Listed here are 16 films that contain fluorine together with their ionisation energy and band gap. All values were obtained from PBEsol calculations carried out in VASP.

| crystal | crystal structure | film | ionisation energy (eV) | band gap (eV) |
|---|---|---|---|---|
| Sr2Ca2H7F(010) | – | 14 Å, F at the surface | 3.80 | 2.741 |
| CaHF(110) | half-Heusler | 5.7 Å | 4.60 | 3.741 |
| BaIF(100) | P4/nmm | 11.5 Å | 5.14 | 3.665 |
| Na2CuF4(010) | P2_1/c | 4.6 Å | 5.52 | 1.190 |
| ZrSiN2F2(010) | – | 7 Å, F at the surface | 5.94 | 2.702 |
| MnZnCl2F2(100) | Cmmm | 10.2 Å | 5.97 | 0.766 |
| NaF(110) | rock salt | 16.4 Å | 6.23 | 5.001 |
| Cs3H3Br2F4(100) | – | 9 Å, Br at the surface | 6.29 | 4.029 |
| SrCa2F6(100) | I4/mmm | 5.9 Å | 6.39 | 5.380 |
| Si4F(0001) | – | 13 Å, H-capped, F at the surface | 6.46 | 0.458 |
| PbF2(111) | fluorite | 13.6 Å | 6.55 | 4.168 |
| Ba3Cl5F(10-10) | – | 14 Å, F at the surface | 6.84 | 4.787 |
| SrF2(111) | fluorite | 6.7 Å | 7.72 | 6.415 |
| SrCaF4(101) | P4/mmm | 9.7 Å | 7.81 | 6.480 |
| CaF2(111) | fluorite | 15.7 Å | 8.10 | 6.844 |
| BeF2(10-11) | P6_222 | 13.3 Å | 8.85 | 6.085 |

Values of the ionisation energy extend from 8.85 eV in the case of BeF2(10-11) to 3.80 eV in the case of Sr2Ca2H7F(010). A larger band gap tends to go with a higher ionisation energy, although the relation is not strict. Compared with Si4F(0001), CaHF(110) has a larger band gap (3.741 eV versus 0.458 eV) but a lower ionisation energy (4.60 eV versus 6.46 eV), contrary to the general pattern. Averaged over the 3 crystals that contain hydrogen, the ionisation energy is 4.90 eV. The remaining crystals give a mean of 6.73 eV. A similar band gap, 2.741 eV for Sr2Ca2H7F(010) and 2.702 eV for ZrSiN2F2(010), does not imply a similar ionisation energy here, since the values are 3.80 eV and 5.94 eV.